# Substitution energy, distance to the site's neighbours and change in volume per atom computed for point defects in crystals that contain selenium

We calculate the substitution energy, distance to the site's neighbours and change in volume per atom of 7 point defects in crystals that contain selenium with SevenNet-0+D3(BJ) in SevenNet, and the following table reports the results.

| crystal | crystal structure | defect | substitution energy (eV) | mean distance to neighbours (Å) | change in volume (%) |
|---|---|---|---|---|---|
| SbSeI | P2_1/c | Br-doped, cell of 36 atoms | -0.20 | 2.940 | -0.64 |
| Bi3SbTe5Se | P1 | Ti-doped, cell of 30 atoms | -1.29 | 2.759 | -2.10 |
| WTeSe | P6_3mc | Sb-doped, cell of 24 atoms | 1.06 | 2.714 | 0.84 |
| GaSe | R3m | Hg-doped, cell of 28 atoms | 1.14 | 2.654 | 1.11 |
| TiSn2Se3S3 | P3m1 | Sb-doped, cell of 36 atoms | 0.66 | 2.649 | 0.02 |
| ZnCd3Se4 | P-43m | V-doped, cell of 32 atoms | 0.71 | 2.409 | -0.18 |
| GaAgSe2 | I-42d | Al-doped, cell of 40 atoms | -0.60 | 2.405 | -0.09 |

- The change in volume per atom spans a range from -2.10 % for Ti-doped Bi3SbTe5Se to 1.11 % for Hg-doped GaSe.
- The table shows a general tendency for the substitution energy to rise as the change in volume per atom rises.
- Sb-doped TiSn2Se3S3 and V-doped ZnCd3Se4 depart from the trend. With a change in volume per atom of 0.02 %, Sb-doped TiSn2Se3S3 exceeds V-doped ZnCd3Se4 (-0.18 %), yet the substitution energy of Sb-doped TiSn2Se3S3, 0.66 eV, is lower than that of V-doped ZnCd3Se4, 0.71 eV.